The table lists formation energy and bulk modulus for 17 crystals of two elements, calculated with optB86b-vdW in VASP.

| crystal | structure | formation energy (eV/atom) | bulk modulus (GPa) |
|---|---|---|---|
| VC | rock salt | −0.53 | 316.2 |
| NbIr | P4/mmm | −0.56 | 272.4 |
| AlRh7 | Fm-3m | −0.26 | 258.9 |
| Ru2P | antifluorite | −0.25 | 256.6 |
| CuIr | P4/mmm | 0.27 | 239.4 |
| Co2P | antifluorite | −0.59 | 232.1 |
| TiCo | CsCl type | −0.42 | 171.2 |
| Pd2Si | antifluorite | −0.58 | 169.2 |
| TaGe | rock salt | 0.12 | 157.6 |
| Ti2Ni | antifluorite | 0.05 | 125.8 |
| NiCu2 | fluorite | 0.46 | 125.0 |
| ZrGe | rock salt | −0.79 | 114.7 |
| PtSn2 | fluorite | −0.47 | 99.0 |
| SiGe | zinc blende | 0.04 | 76.0 |
| ThBi | NiAs type | −0.51 | 69.6 |
| SnSb | rock salt | −0.04 | 54.7 |
| WTe2 | P6_3/mmc | −0.05 | 40.7 |

VC has the highest bulk modulus (316.2 GPa), WTe2 the lowest (40.7 GPa). In this set, the bulk modulus does not follow the formation energy in any clear way.